### Computed values of band gaps for crystals that contain oxygen

For 17 crystals that contain oxygen, the band gaps were computed at the revPBE level with PySCF. The results are collected in the table. All crystal structures had first been relaxed with PBE before the values were calculated. The column of mean atomic masses is taken from the formulas and does not stem from the calculations.

```
crystal                    mean atomic mass (u)  band gap (eV)
LuNbO4 (P-4m2)                            55.31           1.38
LiGaO2 (P4/mmm)                           27.17           0.76
TiSnPb2O6 (P4/mmm)                        67.70           1.77
TiGe2SnO6 (P4/mmm)                        40.78           1.43
Gd2O3 (P-3m1)                             72.50           3.81
Ba2TiSnO6 (Fm-3m)                         53.72           2.45
TiSnO3 (cubic perovskite)                 42.91           1.13
InAgSO (P3m1)                             67.69           0.00
Sr2TiSnO6 (P4/mmm)                        43.78           1.86
HgBiO2 (P4mm)                            110.39           0.00
PbZrO3 (cubic perovskite)                 69.28           2.21
SrSnO3 (cubic perovskite)                 50.87           0.82
SrTiO3 (cubic perovskite)                 36.70           1.79
BaSrHf2O6 (Fm-3m)                         67.79           3.69
Ga2O3 (P-3m1)                             37.49           2.52
BaSrTi2O6 (Pm)                            41.67           2.13
BaTiO3 (R3m)                              46.64           2.56
```

The mean atomic mass of InAgSO (67.69 u) is nearly the same as that of BaSrHf2O6 (67.79 u), but the band gap differs clearly: 0.00 eV against 3.69 eV. The mean atomic mass and the band gap do not appear to be related in any clear way here. The 4 crystals that contain barium have a mean band gap of 2.71 eV, the others one of 1.50 eV.